# Table of effective hole mass, band gap and effective electron mass for crystals of four elements

The table lists effective hole mass, band gap and effective electron mass for 9 crystals of four elements, calculated with LDA in CP2K. The crystal structures were relaxed beforehand with r2SCAN. The mean atomic mass follows directly from the formula of each crystal and is not a result of the calculations.

```
crystal       structure  hole mass (mₑ)  band gap (eV)  electron mass (mₑ)  mean atomic mass (u)
Cd3Cu2Sn3O8          C2             1.1           0.38               0.514                  59.3
ZnSn2PbO6            R3             1.7           0.72               0.494                  60.6
Mg2Cd3Sn3O8          C2             0.8           0.85               1.119                  54.4
Tl2AgBiCl6        Fm-3m             0.4           1.38               0.354                  93.8
Rb2AgBiCl6        Fm-3m             0.4           1.41               0.346                  70.0
InTlB2O6            R-3             1.4           1.51               0.445                  43.7
MgZnSn2O6            R3             2.0           1.62               0.231                  42.3
Na2La2Ti3O10     I4/mmm             1.6           2.03               0.553                  36.9
TiSnPb2O6          I4mm             0.6           2.31               0.305                  67.7
```

Crystals with a higher mean atomic mass tend to have a smaller effective hole mass. Against the trend, ZnSn2PbO6, although its mean atomic mass (60.6 u) is higher than that of Mg2Cd3Sn3O8 (54.4 u), has an effective hole mass of 1.7 mₑ, which is larger than the 0.8 mₑ of Mg2Cd3Sn3O8.